# Work function, surface energy, density of states near the Fermi level and mean nearest-neighbour distance calculated for films with (10-10) faces that contain ruthenium

The following table contains calculated values of work function, surface energy, density of states near the Fermi level and mean nearest-neighbour distance for 6 films with (10-10) faces that contain ruthenium. The calculations were carried out in Quantum ESPRESSO 7.5 with PBEsol.

```
crystal             crystal structure    film  work function (eV)  surface energy (J/m²)  DOS within 0.2 eV of the Fermi level (states/eV per atom)  mean nearest-neighbour distance (Å)
NiRu(10-10)                      R-3m   5.2 Å               4.853                   2.93                                                      1.894                                 2.47
Ru(10-10)                         hcp  18.6 Å               4.902                   3.45                                                      1.040                                 2.62
RuRe(10-10)                      R-3m   6.3 Å               4.688                   3.43                                                      1.003                                 2.58
Al6Co2NiRu3(10-10)              P-3m1   3.6 Å               4.519                   2.78                                                      0.863                                 2.39
ZrRuAs(10-10)                   P-62m   5.7 Å               3.776                   2.31                                                      0.754                                 2.57
TiNb3Al2Ru6(10-10)              P-3m1  11.3 Å               4.037                   2.94                                                      0.579                                 2.56
```

The smallest work function in this set, 3.776 eV, belongs to ZrRuAs(10-10), and the largest work function, 4.902 eV, belongs to Ru(10-10). A higher density of states near the Fermi level mostly goes with a larger work function in this table, but not in every case. The trend does not hold everywhere. Compared with Ru(10-10), NiRu(10-10) has a higher density of states near the Fermi level (1.894 states/eV per atom against 1.040 states/eV per atom), but its work function is smaller (4.853 eV against 4.902 eV).